The table below gives the formation energy, basal-plane lattice thermal conductivity at 300 K and elastic constant C11 of 6 crystals with the wurtzite structure, all calculated with PET-MAD-S 1.6 in UPET.

| crystal | formation energy (eV/atom) | basal-plane lattice thermal conductivity at 300 K (W/(m K)) | C11 (GPa) |
|---|---|---|---|
| SiGe | 0.03 | 141.3 | 151.3 |
| SiC | -0.33 | 491.2 | 459.7 |
| ZnTe | -0.59 | 24.2 | 81.4 |
| ZnSe | -0.87 | 18.8 | 100.8 |
| ZnS | -1.02 | 40.7 | 122.1 |
| AlN | -1.65 | 284.5 | 378.6 |

Comparing basal-plane lattice thermal conductivity at 300 K with formation energy across these crystals, I find no recognisable pattern. In ZnS -1.02 eV/atom, ZnSe -0.87 eV/atom, ZnTe -0.59 eV/atom, where only one element moves down its group, the formation energy goes up steadily. SiGe has the highest formation energy in the table, at 0.03 eV/atom, and AlN the lowest, at -1.65 eV/atom.